Calculated longitudinal speed of sound, Young's modulus, elastic constant C11 and elastic constant C12 of crystals of space group I4/mmm

For 12 crystals of space group I4/mmm, the longitudinal speed of sound, Young's modulus, elastic constant C11 and elastic constant C12 were calculated with EAM using LAMMPS. The results are given in the table below.

```
crystal	longitudinal speed of sound (km/s)	Young's modulus (GPa)	C11 (GPa)	C12 (GPa)
Cu2Pb	3.32	61.91	108	72.2
Cu2AgAu	3.66	80.74	173	104.7
Ta8Co	3.95	153.98	207	154.7
TaW2	4.79	313.63	402	192.7
Fe2CoNi	4.89	122.80	154	136.2
Al4Pt	4.95	105.60	179	75.9
Ti2TaW5	5.00	287.75	340	170.3
FeCo4	5.21	142.72	267	73.8
FeCo2Ni	5.24	151.08	196	140.1
Co2NiCu	5.41	181.09	217	146.0
W4Mo3	5.60	362.58	486	194.5
WMo2	6.02	347.27	491	203.1
```

- Among these crystals, the longitudinal speed of sound reached its maximum of 6.02 km/s for WMo2 and its minimum of 3.32 km/s for Cu2Pb.
- In most cases, a higher longitudinal speed of sound was accompanied by a higher elastic constant C11.
- An exception was FeCo2Ni, whose longitudinal speed of sound of 5.24 km/s exceeded the 4.79 km/s of TaW2, while its elastic constant C11 of 196 GPa was lower than the 402 GPa of TaW2.
- The 3 crystals that contain copper had a mean longitudinal speed of sound of 4.13 km/s, compared with 5.07 km/s for the remainder.